Computed lattice parameter a, band gap and density for crystals of space group Pmm2 that contain germanium

The table below lists the lattice parameter a, band gap and density of 6 crystals of space group Pmm2 that contain germanium, calculated with optB88-vdW in SIESTA 5.4.2. The mean atomic mass column needs no calculation of the crystal. The formula fixes it. Some of these crystals exist only on paper, and calculations like these do not show which of them can be made.

| crystal | a (Å) | band gap (eV) | mean atomic mass (u) | density (g/cm³) |
|---|---|---|---|---|
| ZrHfGe2O6 | 4.0557 | 1.527 | 51 | 6.00 |
| CsGeI2Cl | 5.8833 | 0.788 | 99 | 4.32 |
| CsGeI2Br | 5.8772 | 0.731 | 108 | 4.56 |
| Ge4Se3S | 4.0542 | 0.592 | 70 | 4.93 |
| AlCu6Ge | 4.2286 | 0.000 | 60 | 7.88 |
| ZrNbGe2O6 | 4.0342 | 0.000 | 43 | 5.06 |

CsGeI2Cl has the largest lattice parameter a, 5.8833 Å, and ZrNbGe2O6 the smallest, 4.0342 Å. In most cases a crystal with a higher mean atomic mass than another also has a larger lattice parameter a. One pair that goes against it is CsGeI2Br (mean atomic mass 108 u, lattice parameter a 5.8772 Å) and CsGeI2Cl (mean atomic mass 99 u, lattice parameter a 5.8833 Å). CsGeI2Br has the higher mean atomic mass, yet its lattice parameter a is smaller.